Crystals of space group P-3m1 and their c-axis lattice thermal conductivity at 300 K and formation energy

So far, 15 crystals of space group P-3m1 have been calculated with PBEsol in VASP, and their c-axis lattice thermal conductivity at 300 K and formation energy are listed in the table. Unlike the other columns, the mean atomic mass comes from the formula and not from the calculations.

```
crystal     c-axis lattice thermal conductivity at 300 K (W/(m K))  formation energy (eV/atom)  mean atomic mass (u)
CdPb2Te2S                                                        1                       -0.39                 135.7
SnPb2Te2S                                                        1                       -0.39                 136.7
BaCaLi2Sb2                                                       2                       -0.98                  72.5
BaCaLi2Bi2                                                       2                       -0.87                 101.5
Mg2ZnS3                                                          2                       -1.16                  35.0
SrCd2As2                                                         2                       -0.62                  92.5
BaCd2As2                                                         2                       -0.64                 102.4
Ba3HfSn2O9                                                       5                       -2.72                  64.8
BaMg2Sb2                                                         6                       -0.78                  85.9
Sr2CaO3                                                          7                       -2.89                  43.9
Sr2CaSe3                                                         8                       -2.05                  75.4
Sc2Al3InN6                                                      10                       -1.28                  30.8
Ca2MgS3                                                         12                       -1.95                  33.4
MgAl2C2                                                         14                       -0.09                  20.5
GaInAg2O4                                                       17                       -1.17                  58.0
```

With some exceptions, the crystals whose c-axis lattice thermal conductivity at 300 K is higher show a lower mean atomic mass. Against this trend, Sr2CaSe3 has a higher c-axis lattice thermal conductivity at 300 K than Mg2ZnS3 (8 W/(m K) and 2 W/(m K)), but its mean atomic mass of 75.4 u is higher than the 35.0 u of Mg2ZnS3. For the rest of the table the mean c-axis lattice thermal conductivity at 300 K is 7 W/(m K), whereas the 3 crystals that contain cadmium average 2 W/(m K).